# Elastic constant C13, volume per atom and formation energy of crystals of three elements

For 8 crystals of three elements I computed the elastic constant C13, volume per atom and formation energy with PET-OMat-S. The calculations were carried out in UPET, and the table summarizes the results.

| crystal | C13 (GPa) | volume per atom (Å³) | formation energy (eV/atom) |
|---|---|---|---|
| ZrV2Co2 (I4/mmm) | 138.21 | 14.8 | 0.038 |
| Al2PdSi2 (P-3m1) | 76.43 | 17.4 | -0.074 |
| Ti2AlCu (P4/mmm) | 99.38 | 15.2 | -0.241 |
| Ga2PCl (R-3m) | 36.01 | 20.5 | -0.359 |
| KSnAs (P6_3mc) | 12.18 | 32.8 | -0.399 |
| Be4CdSe5 (I-4m2) | 46.49 | 19.5 | -0.725 |
| ZrTaC2 (P4/mmm) | 114.71 | 12.0 | -0.800 |
| Ti3NbN4 (R-3m) | 202.83 | 10.0 | -1.572 |

Of the crystals in the table, Ti3NbN4 has the highest elastic constant C13, 202.83 GPa, and KSnAs has the lowest, 12.18 GPa. The elastic constant C13 and the volume per atom broadly run against each other in this table. A higher elastic constant C13 usually comes with a smaller volume per atom. An exception is ZrV2Co2: its elastic constant C13 of 138.21 GPa is higher than that of ZrTaC2 (114.71 GPa), but its volume per atom is larger, 14.8 Å³ compared with 12.0 Å³.